### Lattice parameter a, Young's modulus and Debye temperature of crystals of space group Cmm2 that contain tin

The table lists 14 crystals of space group Cmm2 that contain tin. For each crystal it gives the lattice parameter a, Young's modulus and Debye temperature. All values were calculated with MACE-MPA-0 in MACE 0.3.16.

```
crystal     a (Å)  Young's modulus (GPa)  elastic Debye temperature (K)
Si2GeSnO8   6.201                  357.6                         800.60
HfSiGeSnO8  6.447                  295.3                         620.97
SiGeSn2O8   6.473                  291.1                         657.17
TiSiSn2O8   6.522                  282.6                         666.06
Hf2SiSnO8   6.618                  271.8                         548.42
ZrSiSn2O8   6.630                  261.3                         615.36
Ti2GeSnO8   6.545                  255.0                         651.13
Hf2GeSnO8   6.728                  249.1                         510.70
HfGeSn2O8   6.694                  247.7                         533.36
Zr2GeSnO8   6.765                  227.1                         567.19
Si5GeSn2    8.085                   79.2                         322.04
Li4Mg2SiSn  9.219                   64.1                         399.02
Si5Sn2C     7.424                   64.1                         301.49
Si5Sn2Pb    8.091                   50.7                         226.61
```

Li4Mg2SiSn has the largest lattice parameter a in the table, at 9.219 Å. Si2GeSnO8 has the smallest, at 6.201 Å. The lattice parameter a mostly falls as the Young's modulus grows. A few crystals may break this pattern. Compare Hf2SiSnO8 with Ti2GeSnO8. The Young's modulus is higher for Hf2SiSnO8, at 271.8 GPa against 255.0 GPa. The lattice parameter a of Hf2SiSnO8, 6.618 Å, is nevertheless larger than that of Ti2GeSnO8, 6.545 Å.